### Values of outward shift of the neighbours, maximum shift of a host atom and defect formation energy for point defects in crystals that contain titanium

Each row of the table is one of 11 point defects in crystals that contain titanium. The columns hold outward shift of the neighbours, maximum shift of a host atom and defect formation energy, and these were computed in SevenNet with SevenNet-l3i5.

| crystal | crystal structure | defect | mean outward shift of neighbours (Å) | max. shift of a host atom (Å) | defect formation energy (eV) |
|---|---|---|---|---|---|
| LiTi2O4 | spinel | Li vacancy, cell of 27 atoms | 0.055 | 0.056 | 2.3 |
| Mg2TiSiO6 | R3 | Mg-on-Ti antisite, cell of 40 atoms | 0.077 | 0.118 | 5.5 |
| Zr3Ti2Si3 | P6_3/mcm | Ti vacancy, cell of 31 atoms | 0.002 | 0.127 | 3.0 |
| Mg4HfTiO8 | C2/m | Ti-on-Mg antisite (4-fold site), cell of 28 atoms | -0.102 | 0.150 | 1.1 |
| Ti2AlCu | Pmmm | Cu vacancy, cell of 31 atoms | -0.034 | 0.203 | 1.5 |
| TiSnO4 | Pmn2_1 | O vacancy (next to 2 Sn and 1 Ti), cell of 23 atoms | -0.005 | 0.211 | 3.9 |
| PbTiO3 | P4mm | O vacancy (2-fold site), +0.5% biaxial strain in the (001) plane, cell of 29 atoms | 0.148 | 0.216 | 4.9 |
| TiNbGe4 | F222 | Ge vacancy (14-fold site), cell of 35 atoms | -0.061 | 0.301 | 1.0 |
| Ba2SrTi3O9 | P4mm | O vacancy (site 4 of 6), cell of 29 atoms | 0.344 | 0.344 | 4.9 |
| Mg4ZrTiO8 | C2/m | O vacancy (next to 3 Mg and 1 Ti), cell of 27 atoms | 0.222 | 0.514 | 6.1 |
| TiSiN2O | Cc | Ti vacancy, cell of 39 atoms | 0.270 | 0.802 | 11.7 |

For most crystals here, the defect formation energy and the outward shift of the neighbours change in the same direction. A higher defect formation energy usually comes with a larger outward shift of the neighbours. The tendency does not hold everywhere. Take the O vacancy in TiSnO4 and the Li vacancy in LiTi2O4. The defect formation energy of the O vacancy in TiSnO4 is 3.9 eV and that of the Li vacancy in LiTi2O4 is 2.3 eV, so the O vacancy in TiSnO4 has the higher defect formation energy. Even so, the outward shift of the neighbours of the O vacancy in TiSnO4 is smaller than that of the Li vacancy in LiTi2O4, -0.005 Å compared with 0.055 Å. The highest defect formation energy in this set belongs to the Ti vacancy in TiSiN2O, and the lowest defect formation energy belongs to the Ge vacancy in TiNbGe4. Their values are 11.7 eV and 1.0 eV. We treat the defects as neutral. Each energy assumes that atoms are exchanged with the pure elements.